Calculated net spin moment per atom and work function for films with (001) faces

Below are the net spin moment per atom and work function for 7 films with (001) faces, calculated with PBE as implemented in VASP. Before these calculations, all structures had been relaxed with PBEsol.

\begin{tabular}{lrrrr}
\hline
crystal & crystal structure & film & net moment per atom (μB) & work function (eV) \\
\hline
FeCo(001) & – & 8 Å, Fe at the surface & 2.21 & 4.87 \\
Co(001) & fcc & 10.4 Å & 1.69 & 4.64 \\
MnAu2(001) & I4/mmm & 4.3 Å & 1.49 & 4.73 \\
Co2PtRh(001) & – & 9 Å, Rh at the surface & 1.31 & 4.88 \\
MgMnS2(001) & – & 10 Å, Mn at the surface & 1.22 & 4.09 \\
CoPt(001) & – & 9 Å, Pt at the surface & 1.21 & 5.27 \\
MnB(001) & Pnma & 8.1 Å & 0.78 & 4.80 \\
\hline
\end{tabular}

The net spin moment per atom is largest for FeCo(001), at 2.21 μB, and smallest for MnB(001), at 0.78 μB. The net spin moment per atom does not follow the work function in any clear way in this set. FeCo(001) and Co2PtRh(001) have nearly the same work function (4.87 eV and 4.88 eV), yet their net spin moment per atom differs clearly, at 2.21 μB and 1.31 μB. The mean net spin moment per atom is 1.16 μB over the 3 crystals that contain manganese and 1.60 μB over the others.